# Computed band gap and mean nearest-neighbour distance of selected crystals that contain lithium

For 8 crystals that contain lithium, band gap and mean nearest-neighbour distance were computed at the PBEsol level using Quantum ESPRESSO and are summarized in the table.

```
crystal,structure,band gap (eV),mean nearest-neighbour distance (Å)
CaLi2,cubic Laves,0.000,3.244
Li3NbCu4O8,C2/m,0.000,1.984
LiHf2BiO6,Fm-3m,1.005,2.197
Li2CdSiO4,C2/m,2.304,1.899
Na3LiNb4O12,R3,2.931,1.976
Li3BN2,I4_1/amd,3.239,1.690
LiHO,R3m,4.708,1.308
Li2WO4,spinel,4.709,1.888
```

A larger band gap is mostly accompanied by a smaller mean nearest-neighbour distance. For LiHf2BiO6 and Li3NbCu4O8 the trend does not hold: LiHf2BiO6 has the larger band gap (1.005 eV, 0.000 eV for Li3NbCu4O8), and its mean nearest-neighbour distance of 2.197 Å is larger than the 1.984 Å of Li3NbCu4O8. Among the listed crystals, mean nearest-neighbour distance is largest for CaLi2 (3.244 Å) and smallest for LiHO (1.308 Å).